# Calculated band gap and mean nearest-neighbour distance of films that contain tellurium

The table lists the band gap and mean nearest-neighbour distance of 10 films that contain tellurium, calculated with r2SCAN in the unnamed code.

```
crystal          crystal structure    film  band gap (eV)  mean nearest-neighbour distance (Å)
Hg3TeS2(11-20)                P3m1   8.8 Å          0.970                               2.5419
In2GeTe(110)                 I-42d   9.0 Å          1.050                               2.6900
CdTe(10-10)                 P3_121  17.0 Å          0.982                               2.7911
Sn2Te5(100)                   C2/m  17.5 Å          0.831                               2.8683
GeSb2Te4(10-11)               R-3m  11.3 Å          0.000                               2.8546
ThGeTe(100)                 I4/mmm   6.3 Å          0.000                               3.0055
ZnBeTe2(110)                 I-42d   8.3 Å          2.409                               2.4577
In3SbTe2(100)                 Immm   4.3 Å          0.000                               2.8713
Sc2TeS2(010)                  Immm  10.1 Å          1.582                               2.5709
ScTe(11-20)              NiAs type   6.1 Å          0.000                               2.8453
```

The table shows band gap and mean nearest-neighbour distance moving in opposite directions: where the band gap is larger, the mean nearest-neighbour distance is mostly smaller. The tendency does not hold for In2GeTe(110) and Hg3TeS2(11-20). Although In2GeTe(110) has a larger band gap (1.050 eV, against 0.970 eV for Hg3TeS2(11-20)), its mean nearest-neighbour distance of 2.6900 Å is larger than the 2.5419 Å of Hg3TeS2(11-20). A further exception concerns Sn2Te5(100) and ScTe(11-20). Sn2Te5(100) has the larger band gap (0.831 eV against 0.000 eV), yet its mean nearest-neighbour distance (2.8683 Å) is larger than that of ScTe(11-20) (2.8453 Å). In terms of mean nearest-neighbour distance, ThGeTe(100) (3.0055 Å) and ZnBeTe2(110) (2.4577 Å) mark the two ends of the range.